The workflow computed density, density of states near the Fermi level and mean nearest-neighbour distance for 9 crystals of two elements. It used PW91 as the method and ABINIT as the program. The results are collected in the following table. Unlike the other values, the mean atomic mass requires no calculation. The formula determines it.

```
crystal  structure  density (g/cm³)  mean atomic mass (u)  DOS within 0.2 eV of the Fermi level (states/eV per atom)  mean nearest-neighbour distance (Å)
NbAl3       I4/mmm             4.49                 43.46                                                       0.14                               2.7262
ZrH2        I4/mmm             5.60                 31.08                                                       0.22                               2.0857
AgMo     CsCl type            10.11                101.91                                                       1.40                               2.7910
AgMo          Cmmm            10.25                101.91                                                       0.74                               2.6639
TiW      CsCl type            11.98                115.85                                                       1.69                               2.7526
ZrOs     CsCl type            13.24                140.73                                                       0.20                               2.8412
TiOs     CsCl type            13.35                119.05                                                       0.19                               2.6797
WN        wurtzite            13.81                 98.92                                                       0.70                               2.0024
WN       rock salt            15.87                 98.92                                                       0.67                               2.1792
```

Knowing the mean atomic mass of a crystal in this table says little about its density of states near the Fermi level.